A computational survey of density of states near the Fermi level and work function in films with (010) faces that contain tungsten

Calculated values of the density of states near the Fermi level and work function are presented for 11 films with (010) faces that contain tungsten. The calculations were carried out with VASP at the r2SCAN+rVV10 level. The geometries used here were obtained from earlier relaxations with PBEsol.

```json
[
  {"crystal": "AgW3(010)", "crystal structure": "Cmmm", "film": "6.6 Å", "DOS within 0.2 eV of the Fermi level (states/eV per atom)": 0.82, "work function (eV)": 4.857},
  {"crystal": "TiW(010)", "crystal structure": "Cmmm", "film": "4.5 Å", "DOS within 0.2 eV of the Fermi level (states/eV per atom)": 1.59, "work function (eV)": 4.830},
  {"crystal": "W6C5(010)", "crystal structure": "C2/m", "film": "9.1 Å", "DOS within 0.2 eV of the Fermi level (states/eV per atom)": 0.44, "work function (eV)": 4.773},
  {"crystal": "NbWSi2Ge2(010)", "crystal structure": "Cm", "film": "8.2 Å", "DOS within 0.2 eV of the Fermi level (states/eV per atom)": 0.56, "work function (eV)": 4.758},
  {"crystal": "VW2CN2(010)", "crystal structure": "Amm2", "film": "7.1 Å", "DOS within 0.2 eV of the Fermi level (states/eV per atom)": 0.50, "work function (eV)": 4.658},
  {"crystal": "WMoSi4(010)", "crystal structure": "Cmmm", "film": "15.6 Å", "DOS within 0.2 eV of the Fermi level (states/eV per atom)": 0.21, "work function (eV)": 4.654},
  {"crystal": "WMo3Si8(010)", "crystal structure": "Immm", "film": "11.7 Å", "DOS within 0.2 eV of the Fermi level (states/eV per atom)": 0.26, "work function (eV)": 4.650},
  {"crystal": "VW2Si6(010)", "crystal structure": "Immm", "film": "15.6 Å", "DOS within 0.2 eV of the Fermi level (states/eV per atom)": 0.51, "work function (eV)": 4.546},
  {"crystal": "TaWMo2Si8(010)", "crystal structure": "Cmm2", "film": "3.9 Å", "DOS within 0.2 eV of the Fermi level (states/eV per atom)": 1.01, "work function (eV)": 4.542},
  {"crystal": "TiAl5AgW2(010)", "crystal structure": "Fmm2", "film": "13.5 Å", "DOS within 0.2 eV of the Fermi level (states/eV per atom)": 0.62, "work function (eV)": 4.523},
  {"crystal": "VWSi4(010)", "crystal structure": "Cmmm", "film": "3.9 Å", "DOS within 0.2 eV of the Fermi level (states/eV per atom)": 1.12, "work function (eV)": 4.465}
]
```

The data provide no clear evidence of a correlation between the density of states near the Fermi level and the work function. AgW3(010) shows the largest work function of the set (4.857 eV). At the other end lies VWSi4(010), with 4.465 eV.